# A survey of sulfur vacancies in crystals that contain sulfur by calculated defect formation energy, maximum shift of a host atom and outward shift of the neighbours

Listed below are 14 sulfur vacancies in crystals that contain sulfur, each with its defect formation energy, maximum shift of a host atom and outward shift of the neighbours as calculated with PBE+D3(BJ) in VASP.

<table>
<tr><th>crystal</th><th>crystal structure</th><th>defect</th><th>defect formation energy (eV)</th><th>max. shift of a host atom (Å)</th><th>mean outward shift of neighbours (Å)</th></tr>
<tr><td>WMoTe2S2</td><td>P-6m2</td><td>S vacancy, cell of 23 atoms</td><td>4.0</td><td>0.04</td><td>-0.019</td></tr>
<tr><td>ZrHfSe3S</td><td>P3m1</td><td>S vacancy, cell of 23 atoms</td><td>3.9</td><td>0.07</td><td>0.072</td></tr>
<tr><td>TiMoSe3S</td><td>P3m1</td><td>S vacancy, cell of 23 atoms</td><td>3.7</td><td>0.08</td><td>-0.008</td></tr>
<tr><td>W4SeS7</td><td>P3m1</td><td>S vacancy (site 5 of 7), cell of 47 atoms</td><td>3.5</td><td>0.05</td><td>-0.046</td></tr>
<tr><td>TaMoTe2S2</td><td>P-6m2</td><td>S vacancy, cell of 23 atoms</td><td>3.4</td><td>0.46</td><td>0.183</td></tr>
<tr><td>NbMo2Se3S3</td><td>P3m1</td><td>S vacancy (site 1 of 3), cell of 35 atoms</td><td>3.1</td><td>0.04</td><td>0.038</td></tr>
<tr><td>TaMo3Te3S5</td><td>Pm</td><td>S vacancy (site 4 of 5), cell of 23 atoms</td><td>3.1</td><td>0.24</td><td>-0.112</td></tr>
<tr><td>NbMoSe2S2</td><td>P3m1</td><td>S vacancy (next to 3 Nb), cell of 23 atoms</td><td>3.0</td><td>0.22</td><td>0.135</td></tr>
<tr><td>W3MoTe4S4</td><td>Pm</td><td>S vacancy (site 1 of 4), cell of 23 atoms</td><td>2.7</td><td>0.18</td><td>0.089</td></tr>
<tr><td>ZrSn2S6</td><td>C2/m</td><td>S vacancy (next to 2 Sn and 1 Zr), cell of 26 atoms</td><td>1.9</td><td>0.60</td><td>0.091</td></tr>
<tr><td>NbSnSeS3</td><td>P3m1</td><td>S vacancy (site 1 of 3), cell of 23 atoms</td><td>1.8</td><td>0.69</td><td>-0.032</td></tr>
<tr><td>Sn3SeS5</td><td>P3m1</td><td>S vacancy (site 2 of 5), cell of 35 atoms</td><td>1.8</td><td>0.71</td><td>0.012</td></tr>
<tr><td>Sn4Se3S5</td><td>Cm</td><td>S vacancy (site 5 of 5), cell of 23 atoms</td><td>1.7</td><td>0.71</td><td>0.020</td></tr>
<tr><td>PtSn3S8</td><td>C2/m</td><td>S vacancy (site 3 of 4), cell of 23 atoms</td><td>1.7</td><td>1.20</td><td>-0.095</td></tr>
</table>

The outward shift of the neighbours ranges from -0.112 Å for the S vacancy in TaMo3Te3S5 to 0.183 Å for the S vacancy in TaMoTe2S2. Across these crystals, the maximum shift of a host atom does not follow the outward shift of the neighbours in any evident way. Here the defects carry no charge, and their energies assume exchange of atoms with the pure elements.